The table lists the ionisation energy, band gap and electron affinity of 6 films with (010) faces, calculated with PW91 in PySCF 2.15.1. All structures were relaxed with PBEsol before these calculations.

```
crystal          crystal structure    film  ionisation energy (eV)  band gap (eV)  electron affinity (eV)
TiGeO4(010)                   Cmmm   9.6 Å                     7.5          0.694                   6.795
AlIn2SbP2(010)                Imm2   4.2 Å                     4.6          0.921                   3.697
Al6Sb3As2P(010)                 Cm  18.7 Å                     4.8          0.484                   4.271
GeSnTeSe(010)                  R3m   6.3 Å                     4.6          0.345                   4.258
Al3AsP2(010)                  Imm2  17.6 Å                     5.5          1.004                   4.536
InTe(010)                     C2/m   8.8 Å                     4.6          0.514                   4.065
```

In most pairs of crystals, the one with the higher ionisation energy also has the larger electron affinity. TiGeO4(010) has the largest electron affinity in the table, 6.795 eV, and AlIn2SbP2(010) the smallest, 3.697 eV.